Calculations with vdW-DF-cx in VASP yield the density of states near the Fermi level, degree of spin polarisation near the Fermi level and maximum atomic spin moment of the 10 crystals that contain cobalt in the table. Before these calculations, the structures were relaxed with PBEsol. Calculations of this kind do not show whether all of these crystals can be made, and some exist only on paper.

\begin{tabular}{lrrr}
\hline
crystal & DOS within 0.2 eV of the Fermi level (states/eV per atom) & degree of spin polarisation (\%) & max. spin moment of an atom (μB) \\
\hline
MnFeCo (P3m1) & 1.40 & 1 & 0.58 \\
Sc2V2CoCu (P4/mmm) & 0.80 & 1 & 0.60 \\
AlCo (R-3m) & 0.91 & 23 & 0.62 \\
InCo4Bi (P-6m2) & 1.70 & 58 & 1.22 \\
CoCu5Pt (Cm) & 0.72 & 53 & 1.52 \\
CoCu (Cmmm) & 1.03 & 67 & 1.59 \\
MnCr2CoGe2 (P3m1) & 0.88 & 15 & 2.19 \\
FeCo2Ni (P4/mmm) & 1.15 & 63 & 2.36 \\
Fe3Co3Ni2 (Pmmm) & 1.00 & 44 & 2.56 \\
MnFe2CoGe2 (P3m1) & 0.62 & 73 & 2.77 \\
\hline
\end{tabular}

The maximum atomic spin moment and the degree of spin polarisation near the Fermi level tend to increase together across the table. A counterexample is MnCr2CoGe2, whose maximum atomic spin moment of 2.19 μB is larger than the 1.22 μB of InCo4Bi, while its degree of spin polarisation near the Fermi level, 15 %, is lower than the 58 % found for InCo4Bi.